The net spin moment per atom and Fermi velocity of crystals that contain iron

For 21 crystals that contain iron, the net spin moment per atom and Fermi velocity were calculated with PBE, using CP2K 2026.2. The table collects the results. The mean atomic mass is not a calculated result. It follows directly from the formula.

| crystal | structure | net moment per atom (μB) | mean atomic mass (u) | mean Fermi velocity (×10⁵ m/s) |
|---|---|---|---|---|
| FeCo3 | P4/mmm | 1.92 | 58.2 | 3.26 |
| Fe2NiRu | P4/mmm | 1.80 | 67.9 | 1.95 |
| FeB | Cmcm | 0.76 | 33.3 | 3.09 |
| FeCoPt | I4mm | 1.66 | 103.3 | 3.33 |
| MgFeCo2 | P4/mmm | 1.31 | 49.5 | 2.27 |
| FeRu2Sn | Heusler | 1.04 | 94.2 | 3.64 |
| MnFePt | Imm2 | 2.31 | 102.0 | 4.08 |
| Fe2CoPt | R3m | 1.92 | 91.4 | 3.44 |
| FeO | rock salt | 2.00 | 35.9 | 3.04 |
| FePd | CsCl type | 1.72 | 81.1 | 2.91 |
| FeCo3 | Cu3Au type | 1.90 | 58.2 | 3.37 |
| CaFeO2 | P4/mmm | 0.80 | 32.0 | 3.61 |
| MnFeSe2 | P-3m1 | 1.25 | 67.2 | 2.75 |
| Fe2CoRu | P4/mmm | 2.11 | 67.9 | 2.58 |
| FeNi | P4/nmm | 1.60 | 57.3 | 3.19 |
| FeGe | NiAs type | 0.87 | 64.2 | 3.64 |
| SrFeSO | Pmmm | 0.82 | 47.9 | 3.32 |
| CdFeCo2 | P4/mmm | 1.40 | 71.5 | 2.66 |
| FeNiIr2 | P4/mmm | 0.90 | 124.7 | 3.18 |
| FeGe | P6_3/mmc | 1.05 | 64.2 | 3.04 |
| FeSe | rock salt | 1.73 | 67.4 | 2.22 |

Of all entries, MnFePt shows the highest Fermi velocity and Fe2NiRu the lowest Fermi velocity. No clear connection between the Fermi velocity and the net spin moment per atom appears among these crystals. A mean Fermi velocity of 3.62 ×10⁵ m/s holds for the 3 crystals that contain platinum, against 2.98 ×10⁵ m/s for the rest.